So far, 8 crystals of space group P2_1/m have been calculated with PET-OMat-S in UPET 0.3.1, and their mean nearest-neighbour distance, bulk modulus and Poisson's ratio are listed in the table.

| crystal | mean nearest-neighbour distance (Å) | bulk modulus (GPa) | Poisson's ratio |
|---|---|---|---|
| Hf2VC3 | 2.196 | 244.50 | 0.2170 |
| Co2NiIr | 2.493 | 201.68 | 0.2715 |
| HfTaNbN3 | 2.196 | 275.47 | 0.2963 |
| SiGeSnN4 | 1.816 | 164.69 | 0.3132 |
| NiRuGe2 | 2.422 | 148.09 | 0.3306 |
| Ni3PdSi4 | 2.312 | 157.17 | 0.3382 |
| TlGeI3 | 2.977 | 8.37 | 0.3549 |
| Cu3Ag3Sn2 | 2.692 | 84.44 | 0.3811 |

At 2.977 Å, the mean nearest-neighbour distance of TlGeI3 is the largest in the set, while SiGeSnN4 comes lowest with 1.816 Å. Crystals with a higher bulk modulus mostly have a smaller mean nearest-neighbour distance, though not in every case. Against this trend, Co2NiIr has a higher bulk modulus than Ni3PdSi4 (201.68 GPa and 157.17 GPa), but its mean nearest-neighbour distance of 2.493 Å is larger than the 2.312 Å of Ni3PdSi4.